# Crystals that contain cadmium: calculated formation energy and bulk modulus

We calculated the formation energy and bulk modulus of 17 crystals that contain cadmium at the PBE level with the unnamed plane-wave code. The values are listed in the table below.

| crystal | formation energy (eV/atom) | bulk modulus (GPa) |
|---|---|---|
| BaCaCd4Sb4 (P2/m) | -0.51 | 37.13 |
| CdPbTe2 (R-3m) | -0.34 | 42.47 |
| Cd2TeSe (P-4m2) | -0.53 | 39.45 |
| Cd2As2O7 (C2/m) | -1.22 | 90.24 |
| Zn3CdSe2S2 (P3m1) | -0.69 | 57.03 |
| Cd6TeSe5 (P3m1) | -0.59 | 42.44 |
| ZnCd3Se4 (Pmm2) | -0.64 | 47.10 |
| Al2CdS4 (spinel) | -0.97 | 79.66 |
| Cd6TeSe4S (P3m1) | -0.59 | 43.33 |
| GaCd2CuS4 (I-42m) | -0.60 | 62.08 |
| CdS (P6_3mc) | -0.66 | 53.39 |
| Cd2AgCCl (Imma) | 0.27 | 68.75 |
| V2Cd2O7 (C2/m) | -1.97 | 82.16 |
| Mg2ZnCdO4 (Cm) | -1.89 | 109.74 |
| ZnCdGeO4 (Pmma) | -1.34 | 140.86 |
| Cd2P2O7 (C2/m) | -1.89 | 103.37 |
| CdSe (wurtzite) | -0.63 | 44.59 |

There is a general tendency for the bulk modulus to decrease as the formation energy increases. Cd2AgCCl and CdSe provide a counterexample. The formation energy of Cd2AgCCl is higher (0.27 eV/atom against -0.63 eV/atom), but the bulk modulus of Cd2AgCCl is higher (68.75 GPa against 44.59 GPa).

Another such case involves ZnCdGeO4 and V2Cd2O7. Here ZnCdGeO4 has the higher formation energy (-1.34 eV/atom versus -1.97 eV/atom), whereas its bulk modulus (140.86 GPa) is higher than that of V2Cd2O7 (82.16 GPa). The mean bulk modulus is 105.27 GPa for the 5 crystals that contain oxygen and 51.45 GPa for those that do not. Across the table, the bulk modulus is highest for ZnCdGeO4 (140.86 GPa) and lowest for BaCaCd4Sb4 (37.13 GPa).